For 12 crystals of four elements, the densities of states near the Fermi level were calculated with PBEsol+D3(BJ) using GPAW, and the results are given below. A prior relaxation with PBEsol provided the crystal structures for these calculations. The column for mean atomic mass is derived from the formula alone. It is not clear from calculations of this kind whether all of these crystals can be made. Some are known only on paper.

```
crystal            mean atomic mass (u)  DOS within 0.2 eV of the Fermi level (states/eV per atom)
La2Au4HgGe (R-3m)                 167.4                                                      0.441
Al4SbAsN2 (P3m1)                   41.6                                                      0.273
AlSbP2Br2 (P2/m)                   61.7                                                      0.237
InCuAu2Sn2 (Immm)                 135.0                                                      0.373
SnGeSiC (Pmm2)                     57.9                                                      0.287
GaInSbP (P3m1)                     84.3                                                      0.157
Ga2SbAsP2 (Imm2)                   66.3                                                      0.155
GaCuSO (P3m1)                      45.3                                                      0.311
Ga2InBi2P (I-4m2)                 117.2                                                      0.146
GaInSbAs (P3m1)                    95.3                                                      0.111
CdCu2SnO4 (P-3m1)                  52.8                                                      0.550
Al2GaAsN2 (I-4m2)                  37.8                                                      0.154
```

Across the table, knowing the density of states near the Fermi level of a crystal says little about its mean atomic mass. The highest density of states near the Fermi level in the table belongs to CdCu2SnO4 (0.550 states/eV per atom), the lowest to GaInSbAs (0.111 states/eV per atom).